### Sulfur-doped crystals compared by distance to the site's neighbours and change in volume per atom

Below are the distance to the site's neighbours and change in volume per atom of 10 sulfur-doped crystals. Each value was computed with PET-OMat-S+D3(BJ) in UPET.

```
crystal	crystal structure	defect	mean distance to neighbours (Å)	change in volume (%)
ZnCdO2	P3m1	S-doped, cell of 36 atoms	2.370	2.5
ZrHfCl8	P2	S-doped, cell of 30 atoms	2.457	1.3
KCl	rock salt	S-doped, cell of 32 atoms	3.090	1.2
MgCl2	P4_2/mnm	S-doped, −1% biaxial strain in the (001) plane, cell of 24 atoms	2.501	0.4
NbCl4	C2/m	S-doped, cell of 30 atoms	2.337	0.3
Na4AgCl5	Immm	S-doped, cell of 30 atoms	2.709	0.0
InAs	zinc blende	S-doped, cell of 32 atoms	2.671	-0.1
Cs2YAgCl6	Fm-3m	S-doped, cell of 30 atoms	2.518	-0.2
CsICl2	R-3m	S-doped, cell of 32 atoms	2.305	-1.2
MgTe	R3m	S-doped, cell of 24 atoms	2.496	-3.4
```

The distance to the site's neighbours is largest for S-doped KCl (3.090 Å) and smallest for S-doped CsICl2 (2.305 Å). Sorted by distance to the site's neighbours, the crystals show no systematic order in change in volume per atom. The distance to the site's neighbours hardly differs between S-doped MgCl2 and S-doped MgTe, 2.501 Å against 2.496 Å, whereas the change in volume per atom differs clearly, 0.4 % against −3.4 %.